Results for crystals of two elements: mean nearest-neighbour distance and density

The table lists the mean nearest-neighbour distance and density of 12 crystals of two elements, calculated with EAM in LAMMPS. Mean atomic masses come directly from the formulas, not from the calculations.

\begin{tabular}{lrrrr}
\hline
crystal & structure & mean nearest-neighbour distance (Å) & density (g/cm³) & mean atomic mass (u) \\
\hline
ReW & Cmmm & 2.662 & 20.784 & 185 \\
Ta4W & I4/m & 2.801 & 17.210 & 182 \\
FePt3 & C2/m & 2.660 & 19.202 & 160 \\
Ti2W3 & Fmmm & 2.745 & 12.970 & 129 \\
Cu2Pt & cubic Laves & 2.486 & 14.569 & 107 \\
Cu3Pd5 & I4/mmm & 2.687 & 10.859 & 90 \\
Cu7Au & Fm-3m & 2.605 & 10.652 & 80 \\
Co7Pd3 & P3m1 & 2.538 & 9.784 & 73 \\
Cu5Ag & P4/mmm & 2.572 & 9.038 & 71 \\
CoCu5 & C2/m & 2.539 & 8.902 & 63 \\
AlCu7 & Fm-3m & 2.597 & 7.905 & 59 \\
MgAl2 & Cmmm & 2.916 & 2.375 & 26 \\
\hline
\end{tabular}

We see no clear link between the mean nearest-neighbour distance and the mean atomic mass among these crystals. The mean nearest-neighbour distance is largest for MgAl2 and smallest for Cu2Pt, with values of 2.916 Å and 2.486 Å.